## Crystals that contain titanium: calculated maximum zone-centre phonon frequency without LO shift and elastic constant C11

For 8 crystals that contain titanium, the maximum zone-centre phonon frequency without LO shift and elastic constant C11 were calculated in UPET 0.3.1 at the PET-OMat-S level and are listed below.

```
crystal	structure	max. phonon at Γ, no LO shift (cm⁻¹)	C11 (GPa)
TiNb2N3	I4/mmm	539	446
TiCo6Si3Ge3	P-6m2	464	315
TiNbCo8W2	P3m1	379	375
Ti2AlCo	P4/mmm	292	178
TiTaCo6	P-6m2	270	342
Ti2Cu2Ag	R3m	241	138
Ti3Zn5	P4/mmm	238	132
HfTiAg	I4mm	235	174
```

- Crystals with a higher maximum zone-centre phonon frequency without LO shift mostly have a higher elastic constant C11 as well, though not in every case.
- Compare TiCo6Si3Ge3 with TiNbCo8W2. The maximum zone-centre phonon frequency without LO shift of TiCo6Si3Ge3 is higher (464 cm⁻¹ against 379 cm⁻¹), yet its elastic constant C11 (315 GPa) is lower than that of TiNbCo8W2 (375 GPa).
- The highest elastic constant C11 in the table belongs to TiNb2N3 (446 GPa), the lowest to Ti3Zn5 (132 GPa).